# Crystals of two elements: Fermi velocity and density of states near the Fermi level

So far, 13 crystals of two elements have been calculated with LDA (VWN) in FLEUR, and their Fermi velocity and density of states near the Fermi level are listed in the table. Relaxation of the structures had been done with r2SCAN before this step. As for the mean atomic mass, it is given by the formula rather than computed.

| crystal | structure | mean atomic mass (u) | mean Fermi velocity (×10⁵ m/s) | DOS within 0.2 eV of the Fermi level (states/eV per atom) |
|---|---|---|---|---|
| V3Ag | Cu3Au type | 65.17 | 2.4 | 1.69 |
| PtRu | WC type | 148.07 | 3.6 | 1.38 |
| V3Re | P4/mmm | 84.76 | 4.0 | 1.06 |
| LaAg | CsCl type | 123.39 | 4.5 | 1.09 |
| NbS | I4_1md | 62.48 | 4.5 | 0.58 |
| ZnSe | rock salt | 72.18 | 4.9 | 0.38 |
| IrW | Pmma | 188.03 | 5.8 | 0.63 |
| AlNi | R-3m | 42.84 | 6.3 | 0.39 |
| AlP | rock salt | 28.98 | 6.6 | 0.34 |
| BeTe | rock salt | 68.31 | 6.6 | 0.31 |
| Al3Ni | R-3m | 34.91 | 7.2 | 0.29 |
| Al2Ir | antifluorite | 82.06 | 8.5 | 0.42 |
| InAg | C2/m | 111.34 | 12.1 | 0.31 |

Looking across the table, Fermi velocity tends to fall as density of states near the Fermi level rises, although the trend is not strict. Against this trend, Al2Ir has a higher density of states near the Fermi level than AlP (0.42 states/eV per atom and 0.34 states/eV per atom), but its Fermi velocity of 8.5 ×10⁵ m/s is higher than the 6.6 ×10⁵ m/s of AlP.